### Table of distance to the site's neighbours and change in volume per atom, point defects in crystals that contain hafnium

Below are the distance to the site's neighbours and change in volume per atom of 17 point defects in crystals that contain hafnium, each obtained from a PBEsol calculation in VASP 6.6.1.

| crystal | crystal structure | defect | mean distance to neighbours (Å) | change in volume (%) |
|---|---|---|---|---|
| HfPtSi | half-Heusler | 12.5% Co | 2.50 | -1.76 |
| Zr2HfTiO8 | Pm | Cl-doped, cell of 24 atoms | 2.54 | -1.13 |
| ZrHf3O8 | I-42m | 16.7% Si | 1.69 | -0.82 |
| HfAlN | Pmn2_1 | 12.5% C | 2.00 | 0.00 |
| Hf2MoSiC4 | P3m1 | Sb-doped, cell of 32 atoms | 2.19 | 0.14 |
| HfSi2 | Cmcm | 10% Zr | 2.77 | 0.28 |
| Hf3Sn3N8 | R-3m | Sb-doped, cell of 28 atoms | 2.15 | 0.32 |
| Hf2Ta3C5 | I4/mmm | 4% O | 2.39 | 0.33 |
| HfTi2N3 | I4/mmm | Zr-doped, cell of 30 atoms | 2.19 | 0.33 |
| ZrHf2N2 | R3m | C-doped, cell of 35 atoms | 2.26 | 0.36 |
| Hf4C3N | Pm-3m | B-doped, cell of 32 atoms | 2.32 | 0.64 |
| Zr3HfO8 | P-4m2 | Y-doped, cell of 48 atoms | 2.24 | 0.86 |
| ZrHfN2 | C2/m | 12.5% C | 2.26 | 1.04 |
| Zr2Hf5N7 | R-3m | 14.3% C | 2.26 | 1.14 |
| HfC | P6_3mc | 6.25% V | 1.95 | 1.35 |
| HfTiB4 | P6/mmm | Ag-doped, cell of 24 atoms | 2.45 | 2.54 |
| ZrHfGe2O8 | I-4 | Sb-doped, cell of 24 atoms | 2.01 | 3.84 |

Across these crystals, the change in volume per atom does not follow the distance to the site's neighbours in any clear way. For Sb-doped ZrHfGe2O8 the change in volume per atom is 3.84 %, the largest change in volume per atom listed. For HfPtSi with 12.5% Co it is -1.76 %, the smallest change in volume per atom listed.